The following table gives mean nearest-neighbour distance, maximum zone-centre phonon frequency without LO shift and minimum optical phonon frequency for 10 crystals that contain lanthanum. The values were obtained with PET-OMat-S, as implemented in UPET 0.3.1.

| crystal | structure | mean nearest-neighbour distance (Å) | max. phonon at Γ, no LO shift (cm⁻¹) | min. optical phonon at Γ (cm⁻¹) |
|---|---|---|---|---|
| LaGdH6 | R-3m | 2.30 | 1118 | 51.8 |
| La2TiFeO6 | Fm-3m | 2.11 | 749 | -217.0 |
| La2ScRuO6 | P4/mmm | 2.17 | 745 | -131.6 |
| Ba2LaRuO6 | P-1 | 2.18 | 704 | 35.7 |
| LaScAl2N4 | R-3m | 2.20 | 618 | 42.7 |
| La2CuPdSi4 | Amm2 | 2.62 | 375 | 50.7 |
| LaRu3Pb2 | P6/mmm | 2.85 | 219 | -91.1 |
| La2MgTl | Heusler | 3.44 | 174 | 72.6 |
| LaZnAuSb2 | P3m1 | 2.81 | 167 | 51.8 |
| La2ZnPt | P4/mmm | 3.20 | 117 | 52.7 |

In this set, La2TiFeO6 has the lowest minimum optical phonon frequency, -217.0 cm⁻¹, and La2MgTl the highest, 72.6 cm⁻¹. In general, the minimum optical phonon frequency is higher where the mean nearest-neighbour distance is larger. The tendency fails for LaRu3Pb2 and LaGdH6. Although LaRu3Pb2 has the larger mean nearest-neighbour distance, 2.85 Å against 2.30 Å, its minimum optical phonon frequency of -91.1 cm⁻¹ is lower than the 51.8 cm⁻¹ of LaGdH6. LaRu3Pb2 and LaZnAuSb2 have almost the same mean nearest-neighbour distance (2.85 Å and 2.81 Å) but clearly different minimum optical phonon frequency (-91.1 cm⁻¹ and 51.8 cm⁻¹). Where the table lists a negative phonon frequency, the mode is imaginary. The corresponding structure is therefore not stable in this form.